Table of density of states near the Fermi level and Fermi velocity, crystals that contain cadmium

For 17 crystals that contain cadmium, the density of states near the Fermi level and Fermi velocity were calculated with PBE using GPAW 26.7.0. The results are collected in the following table. The crystal structures were relaxed beforehand with PBEsol. The mean atomic mass is not a product of the calculations. It is fixed by the chemical formula.

| crystal | structure | DOS within 0.2 eV of the Fermi level (states/eV per atom) | mean atomic mass (u) | mean Fermi velocity (×10⁵ m/s) |
|---|---|---|---|---|
| CdCuO2 | P4/mmm | 0.6 | 52 | 3.523 |
| ZnCdAsCl | P-6m2 | 0.2 | 72 | 4.075 |
| CdSiAs2 | R3m | 0.3 | 73 | 3.757 |
| CdSnS2 | P4/mmm | 0.2 | 74 | 7.129 |
| CrCdTeS | P3m1 | 0.6 | 81 | 3.461 |
| ZrCd | P4/nmm | 0.7 | 102 | 3.737 |
| CdNiTe2 | R-3m | 0.5 | 107 | 6.129 |
| CdSnTeSe | R3m | 0.2 | 109 | 5.129 |
| CdSnSb2 | R3m | 0.2 | 119 | 4.634 |
| CdTe | I-4m2 | 0.3 | 120 | 10.582 |
| CdTe | NiAs type | 0.2 | 120 | 4.737 |
| CdHgTeSe | Amm2 | 0.2 | 130 | 7.238 |
| CdPd2Pt | C2/m | 0.8 | 130 | 3.332 |
| Cd3Au | Cu3Au type | 0.3 | 134 | 12.396 |
| CdAuSn2 | P-3m1 | 0.3 | 137 | 8.880 |
| CdAu | Pmma | 0.3 | 155 | 11.585 |
| CdHg3 | I4/mmm | 0.3 | 179 | 11.606 |

Of the crystals in the table, Cd3Au has the highest Fermi velocity (12.396 ×10⁵ m/s) and CdPd2Pt the lowest (3.332 ×10⁵ m/s). Crystals with a higher Fermi velocity tend to have a higher mean atomic mass as well. CdSnS2 and CdPd2Pt run against this tendency. CdSnS2 has the higher Fermi velocity of the two (7.129 ×10⁵ m/s against 3.332 ×10⁵ m/s), yet its mean atomic mass is lower (74 u against 130 u). With values of 7.129 ×10⁵ m/s and 7.238 ×10⁵ m/s, CdSnS2 and CdHgTeSe hardly differ in Fermi velocity. Their mean atomic mass, however, is 74 u and 130 u respectively.